The following table reports calculated values of the maximum shift of a host atom, outward shift of the neighbours, defect formation energy and gap between filled and empty levels for 14 point defects in crystals that contain germanium, obtained at the r2SCAN level in VASP 6.6.1.

| crystal | crystal structure | defect | max. shift of a host atom (Å) | mean outward shift of neighbours (Å) | defect formation energy (eV) | gap between filled and empty levels (eV) |
|---|---|---|---|---|---|---|
| Si7Ge | I-42m | Ge vacancy, cell of 31 atoms | 0.07 | −0.02 | 3.804 | 0.00 |
| Ge3Sn3N8 | P-6 | N vacancy (next to 2 Ge and 1 Sn), cell of 27 atoms | 0.42 | −0.13 | 1.917 | 0.00 |
| Si2GeN4 | P2_1/m | N vacancy (site 2 of 4), cell of 27 atoms | 0.14 | −0.07 | 4.013 | 0.00 |
| Si15Ge | Amm2 | Si vacancy (site 4 of 8), cell of 31 atoms | 0.12 | −0.06 | 3.784 | 0.00 |
| SiGe7Sn4 | P3m1 | Ge-on-Sn antisite (site 1 of 4), cell of 36 atoms | 0.17 | −0.14 | −0.078 | 0.00 |
| Si5Ge2 | R3m | Ge vacancy (site 2 of 4), cell of 41 atoms | 2.26 | −0.62 | 3.273 | 0.00 |
| Si5Ge7 | Pm | Ge vacancy (site 5 of 7), cell of 23 atoms | 0.46 | −0.30 | 3.256 | 0.00 |
| Si4Ge | I-4m2 | Si vacancy (site 2 of 5), cell of 49 atoms | 0.11 | −0.10 | 4.046 | 0.00 |
| Ge7Te6Se | R3 | Se-on-Te antisite (site 1 of 2), cell of 28 atoms | 0.13 | −0.06 | −0.244 | 0.63 |
| SiGe3 | C2/m | Si-on-Ge antisite (next to 2 Ge and 2 Si), cell of 32 atoms | 0.04 | −0.04 | 0.029 | 0.63 |
| SiGe | zinc blende | Si-on-Ge antisite, cell of 54 atoms | 0.03 | −0.03 | −0.086 | 0.77 |
| GeSn3O8 | Pmmm | O vacancy (site 4 of 4), cell of 23 atoms | 0.13 | −0.05 | 4.612 | 0.97 |
| Si2GeSnO8 | Immm | O vacancy (next to 1 Ge, 1 Si and 1 Sn), cell of 35 atoms | 0.36 | −0.10 | 4.477 | 2.72 |
| Zr2SiGeO8 | I-4 | Ge-on-Zr antisite (site 2 of 2), cell of 24 atoms | 0.25 | −0.05 | 8.213 | 2.72 |

In most of these crystals a larger maximum shift of a host atom is matched by a smaller outward shift of the neighbours, although this holds as a tendency rather than a rule. One departure from the trend concerns the Ge-on-Zr antisite in Zr2SiGeO8 and the Si vacancy in Si4Ge. Although the maximum shift of a host atom of the Ge-on-Zr antisite in Zr2SiGeO8 is larger, at 0.25 Å compared with 0.11 Å, its outward shift of the neighbours is larger, −0.05 Å against −0.10 Å. The Ge vacancy in Si5Ge2 has the smallest outward shift of the neighbours in the table, −0.62 Å, whereas that of the Ge vacancy in Si7Ge, −0.02 Å, is the largest. The defects are neutral, and their energies refer to atoms exchanged with the pure elements.